**Computed mean nearest-neighbour distance, formation energy and maximum zone-centre phonon frequency without LO shift of crystals that contain rubidium**

For 18 crystals that contain rubidium, the mean nearest-neighbour distance, formation energy and maximum zone-centre phonon frequency without LO shift were calculated at the PET-OMat-S level in UPET 0.3.1. The results are tabulated below.

```
crystal     structure  mean nearest-neighbour distance (Å)  formation energy (eV/atom)  max. phonon at Γ, no LO shift (cm⁻¹)
RbB2C6           Amm2                                1.643                      −0.079                                  1335
Rb2PtSi2        P-3m1                                2.724                      −0.047                                   650
RbScCuN2        P-4m2                                2.292                      −0.445                                   553
RbVCuN2         P-4m2                                2.187                      −0.254                                   520
RbLiS2           P3m1                                2.629                      −0.733                                   458
Rb2HfCdS4       P-6m2                                2.649                      −0.888                                   363
Rb3VSe4         I-42m                                2.724                      −0.974                                   355
Rb2TaCl6        Fm-3m                                2.695                      −1.823                                   326
RbAl6Au4        P-6m2                                2.741                      −0.364                                   290
Rb2Na2PCl        R-3m                                2.968                      −0.669                                   276
RbKHo2S4         C2/m                                2.881                      −1.876                                   268
RbGeI3         P2_1/m                                2.963                      −0.918                                   173
RbK3Na4Se4      P-43m                                3.194                      −1.023                                   172
RbLaAs           Imm2                                3.141                      −0.450                                   158
Rb3BrCl2        P-6m2                                3.388                      −1.981                                   148
Rb5AgSe3        P-62m                                3.105                      −0.846                                   145
Rb2CdSnBr6     P4/mmm                                3.033                      −1.321                                   143
CsRbSn2I6      P4/mmm                                3.399                      −1.043                                   110
```

A higher formation energy mostly went together with a higher maximum zone-centre phonon frequency without LO shift. The trend did not hold for Rb5AgSe3 compared with Rb2TaCl6. Although Rb5AgSe3 had the higher formation energy (−0.846 eV/atom versus −1.823 eV/atom), its maximum zone-centre phonon frequency without LO shift (145 cm⁻¹) was lower than that of Rb2TaCl6 (326 cm⁻¹). Comparing RbLaAs with Rb3VSe4 gave one more exception. For RbLaAs, the formation energy was higher (−0.450 eV/atom as opposed to −0.974 eV/atom), whereas the maximum zone-centre phonon frequency without LO shift was lower (158 cm⁻¹ as opposed to 355 cm⁻¹). The formation energy was highest for Rb2PtSi2 (−0.047 eV/atom) and lowest for Rb3BrCl2 (−1.981 eV/atom). The mean formation energy was −1.491 eV/atom among the 3 crystals that contain chlorine and −0.751 eV/atom among the rest. Whether each of these crystals could be synthesised was outside what the calculations showed. Some had been proposed only on paper.